Calculations with LDA in FLEUR provided the effective hole mass and effective electron mass of 8 crystals of two elements, which are listed in the table below. Structural relaxation preceded these calculations and was performed with PBEsol. The mean atomic mass follows from the chemical formula, so it does not depend on the calculations.

```
crystal           hole mass (mₑ)  mean atomic mass (u)  electron mass (mₑ)
Na3P (P6_3/mmc)            0.193                  25.0                0.07
BP (zinc blende)           0.284                  20.9                0.31
GeC (R-3m)                 0.308                  42.3                0.31
MgS (rock salt)            0.478                  28.2                0.34
BaO (rock salt)            0.931                  76.7                0.49
OsSb2 (Pnnm)               0.428                 144.6                0.67
SnO2 (rutile)              1.409                  50.2                0.18
Cu2O (Pn-3m)               0.347                  47.7                0.95
```

In general, a larger effective hole mass goes with a higher mean atomic mass, although the trend is not strict. The trend does not hold for MgS and Cu2O. Although the effective hole mass of MgS is larger, at 0.478 mₑ compared with 0.347 mₑ, its mean atomic mass is lower: 28.2 u against 47.7 u.